Distance to the site's neighbours and change in volume per atom computed for point defects in crystals that contain beryllium

For 10 point defects in crystals that contain beryllium, distance to the site's neighbours and change in volume per atom were calculated with MACE-MPA-0 using MACE and are tabulated below.

| crystal | crystal structure | defect | mean distance to neighbours (Å) | change in volume (%) |
|---|---|---|---|---|
| CsBe2BO3F2 | R32 | Ge-doped, cell of 36 atoms | 1.823 | 1.724 |
| MgBe3O4 | I-42m | Ga-doped, cell of 64 atoms | 1.862 | -0.483 |
| BeSiN2 | Pna2_1 | Ga-doped, cell of 64 atoms | 1.909 | 0.823 |
| NaBeAs | P6_3/mmc | B-doped, cell of 24 atoms | 2.112 | -2.696 |
| BeO | P4_2/mnm | Au-doped, cell of 64 atoms | 2.177 | 3.937 |
| Be4Te3Se | P-43m | As-doped, cell of 32 atoms | 2.227 | -1.213 |
| BeAg2SnS4 | I-4 | Ge-doped, cell of 32 atoms | 2.269 | -1.759 |
| TaVBe2B2 | P-6m2 | W-doped, cell of 24 atoms | 2.378 | 0.751 |
| Mg2BeCd2Te5 | R3m | 6.67% As | 2.585 | -0.327 |
| Be2SiGeAs4 | I-4 | Sb-doped, cell of 40 atoms | 2.624 | 1.548 |

The distance to the site's neighbours is largest for Sb-doped Be2SiGeAs4 (2.624 Å) and smallest for Ge-doped CsBe2BO3F2 (1.823 Å). The change in volume per atom does not follow the distance to the site's neighbours in any clear way here. The mean distance to the site's neighbours is 1.954 Å among the 3 crystals that contain oxygen and 2.301 Å among the others.